For each of 8 point defects in crystals that contain cobalt, maximum atomic spin moment and density of states near the Fermi level are given. These were obtained with BEEF-vdW, run in VASP 6.6.1. The crystal structures had been relaxed with a different method, r2SCAN, before these calculations.

```
crystal,crystal structure,defect,max. spin moment of an atom (μB),DOS within 0.4 eV of the Fermi level (states/eV per atom)
MnCo2Sn,Heusler,"Pb-doped, cell of 32 atoms",3.2,0.468
FeCo,CsCl type,"In-doped, cell of 32 atoms",2.8,0.877
GaFeCo2,Heusler,"Al-doped, cell of 32 atoms",2.8,0.419
BaYCo2O5,P4/mmm,"Ba vacancy, cell of 35 atoms",1.9,0.789
CoNi9Pd2,P4/mmm,"Pd-on-Ni antisite (site 2 of 4), cell of 48 atoms",1.8,1.394
TaAlCo2,Heusler,"Ir-doped, cell of 32 atoms",1.1,0.463
TiCo,CsCl type,"far pair of Fe dopants, cell of 32 atoms",1.0,0.958
Al6Co3NiRu2,Pmmm,"C interstitial, cell of 25 atoms",0.4,0.431
```

Pb-doped MnCo2Sn has the largest maximum atomic spin moment in the table, at 3.2 μB. The C interstitial in Al6Co3NiRu2 has the smallest, at 0.4 μB. No consistent trend links the density of states near the Fermi level to the maximum atomic spin moment across these crystals.